**Crystals of space group P-6m2: Debye temperature and longitudinal speed of sound**

The Debye temperature and longitudinal speed of sound shown here were obtained from PET-OMAD-S calculations in UPET 0.3.1 for 11 crystals of space group P-6m2.

\begin{tabular}{lrr}
\hline
crystal & elastic Debye temperature (K) & longitudinal speed of sound (km/s) \\
\hline
KSn2AsBr2 & 162 & 3.1 \\
ZrTaCu2 & 171 & 3.9 \\
LaSb2As3 & 222 & 3.9 \\
In2SbP3 & 253 & 4.3 \\
Cu6RhIr & 294 & 4.7 \\
ZrHfN2 & 545 & 6.4 \\
NiRu3 & 495 & 6.4 \\
ZrHfTiN3 & 589 & 6.9 \\
Zr2HfTiN4 & 602 & 7.1 \\
MgMoN2 & 610 & 7.5 \\
Sc5GaN6 & 605 & 8.0 \\
\hline
\end{tabular}

At the top end, the longitudinal speed of sound of Sc5GaN6 was 8.0 km/s. At the bottom end was KSn2AsBr2, with a longitudinal speed of sound of 3.1 km/s. When the crystals were compared, those with a higher Debye temperature mostly also had a higher longitudinal speed of sound.

An exception to this was MgMoN2: its Debye temperature (610 K) was higher than that of Sc5GaN6 (605 K), but its longitudinal speed of sound (7.5 km/s) was lower than that of Sc5GaN6 (8.0 km/s). The 5 crystals that contain nitrogen had a mean longitudinal speed of sound of 7.2 km/s, while the mean for the remaining crystals was 4.4 km/s.